The workflow computed minimum direct gaps for 10 crystals that contain germanium. It used PBE as the method and FLEUR as the program. The results are collected in the following table. The crystal structures were relaxed beforehand with PBEsol. The chemical formula alone gives the mean atomic mass. It is listed for reference, not as a calculated result.

```
crystal,structure,mean atomic mass (u),minimum direct gap (eV)
GeSe,R3m,75.80,0.30
SiGe5,Imm2,65.21,0.46
SiGe,Imm2,50.36,0.46
Si3Ge,P-4m2,39.22,0.65
Sc2Ge2Te5,P-3m1,97.02,0.71
SiGe2,C2/m,57.78,1.02
Si2Ge,Imm2,42.93,1.04
GeSnO4,P2_1/c,42.56,1.06
GeO2,Pbcn,34.88,1.95
TiGeO3,cubic perovskite,33.70,2.15
```

Of all crystals in the table, TiGeO3 has the largest minimum direct gap, with 2.15 eV. GeSe has the smallest, with 0.30 eV. As a rule, the minimum direct gap is smaller in crystals whose mean atomic mass is higher. The tendency does not hold for every pair. For Sc2Ge2Te5, the mean atomic mass is higher than for SiGe (97.02 u and 50.36 u), but the minimum direct gap is larger (0.71 eV and 0.46 eV). The comparison of SiGe2 with Si3Ge gives another exception. SiGe2 reaches the higher mean atomic mass of the two, with 57.78 u for SiGe2 and 39.22 u for Si3Ge. For minimum direct gap, the value of SiGe2 is larger, with 1.02 eV for SiGe2 and 0.65 eV for Si3Ge. The 3 crystals that contain oxygen have a mean minimum direct gap of 1.72 eV. The other crystals have a mean minimum direct gap of 0.66 eV.